**Computed defect formation energy and gap between filled and empty levels for point defects in crystals that contain oxygen**

Using PBEsol as implemented in the unnamed code, we computed the defect formation energy and gap between filled and empty levels of 10 point defects in crystals that contain oxygen. The table below summarizes these values.

\begin{tabular}{lrrrr}
\hline
crystal & crystal structure & defect & defect formation energy (eV) & gap between filled and empty levels (eV) \\
\hline
NbAlO4 & Pbcn & Nb-on-Al antisite, cell of 48 atoms & 2.8 & 0.064 \\
Al2GaInO6 & R3 & In-on-Al antisite (site 1 of 2), cell of 40 atoms & 4.7 & 2.999 \\
Li4Co3OF8 & Cm & Co vacancy (site 1 of 3), cell of 47 atoms & -0.7 & 0.000 \\
MgSnO2 & P2\_1/m & Sn interstitial, cell of 33 atoms & 2.4 & 0.220 \\
YNbO4 & P2/c & H interstitial, cell of 25 atoms & 1.6 & 0.021 \\
Ag2BiO3 & Pc & Ag vacancy (site 1 of 4), cell of 23 atoms & 0.8 & 0.000 \\
Na3VO4 & I-42m & V-on-Na antisite (site 1 of 2), +2.4\% biaxial strain in the (001) plane, cell of 32 atoms & 2.5 & 0.000 \\
Co3O4 & Fd-3m & Co vacancy (6-fold site), cell of 27 atoms & -0.5 & 0.000 \\
ZrHf3O8 & Pmm2 & H interstitial, cell of 25 atoms & 2.7 & 0.000 \\
Gd2O3 & P-3m1 & O vacancy (6-fold site), cell of 29 atoms & 6.1 & 0.493 \\
\hline
\end{tabular}

As a rule, though not without exceptions, a larger gap between filled and empty levels goes along with a higher defect formation energy in this set. Compare the H interstitial in YNbO4 with the H interstitial in ZrHf3O8. The gap between filled and empty levels is larger for the H interstitial in YNbO4 (0.021 eV against 0.000 eV), but the defect formation energy of the H interstitial in YNbO4 is lower (1.6 eV against 2.7 eV). The defect energies are for neutral defects, where atoms are exchanged with the pure elements.